# Calculated band gaps of crystals of space group Imm2 that contain antimony

This table holds calculated values for 8 crystals of space group Imm2 that contain antimony. It gives their band gaps. PBEsol in Quantum ESPRESSO 7.5 was used. The geometries used here were relaxed with another method, PBE. The column for mean atomic mass follows directly from each formula.

```
crystal       mean atomic mass (u)  band gap (eV)
B3SbP2                          36           0.49
CaZrSi2Sb2                      72           0.00
In3SbP2                         88           0.00
Ga3SbP2                         65           0.36
Al3SbP2                         44           0.65
Al2In3Sb3As2                    91           0.00
Al3SbAsP                        51           1.04
AlIn2Sb2As                      96           0.00
```

Consider B3SbP2 0.49 eV, Al3SbP2 0.65 eV, Ga3SbP2 0.36 eV, In3SbP2 0.00 eV. One element goes down a group from each crystal to the next. The band gap does not change in one direction. Crystals with a larger band gap mostly have a lower mean atomic mass. One exception is Al3SbAsP. It has a larger band gap than B3SbP2 (1.04 eV against 0.49 eV), but a higher mean atomic mass (51 u against 36 u).

With PBEsol, band gaps usually come out smaller than measured. Some of these crystals exist only on paper. Calculations of this kind do not show which ones can be made.